# Calculated change in volume per atom and distance to the site's neighbours for point defects in crystals that contain mercury

The change in volume per atom and distance to the site's neighbours given here for 6 point defects in crystals that contain mercury were obtained by calculation, using rev-vdW-DF2 as implemented in CP2K.

\begin{tabular}{lrrrr}
\hline
crystal & crystal structure & defect & change in volume (\%) & mean distance to neighbours (Å) \\
\hline
HgSe & zinc blende & Al-doped, cell of 32 atoms & -0.8 & 2.46 \\
CdHgSeS & R3m & 14.3\% As & -0.1 & 2.61 \\
CdHgS2 & Cm & 12.5\% Bi & 2.8 & 2.76 \\
ZnCd2Hg2Te5 & R3m & 6.67\% Sb & -0.6 & 2.70 \\
HgCdTe2 & P-4m2 & Sb-doped, cell of 32 atoms & -0.3 & 2.79 \\
Cd5HgSe5S & R3 & Li-doped, cell of 24 atoms & -2.1 & 2.53 \\
\hline
\end{tabular}

The change in volume per atom ranges from −2.1 % for Li-doped Cd5HgSe5S to 2.8 % for CdHgS2 with 12.5% Bi. Looking at the distance to the site's neighbours and the change in volume per atom side by side, the two tend to rise together. Not every pair follows the trend. ZnCd2Hg2Te5 with 6.67% Sb, whose distance to the site's neighbours is larger than that of CdHgSeS with 14.3% As (2.70 Å versus 2.61 Å), has a change in volume per atom of −0.6 %, which is smaller than the −0.1 % found for CdHgSeS with 14.3% As. Among the crystals, 3 contain selenium. Their mean change in volume per atom is −1.0 %, compared with 0.6 % for the others.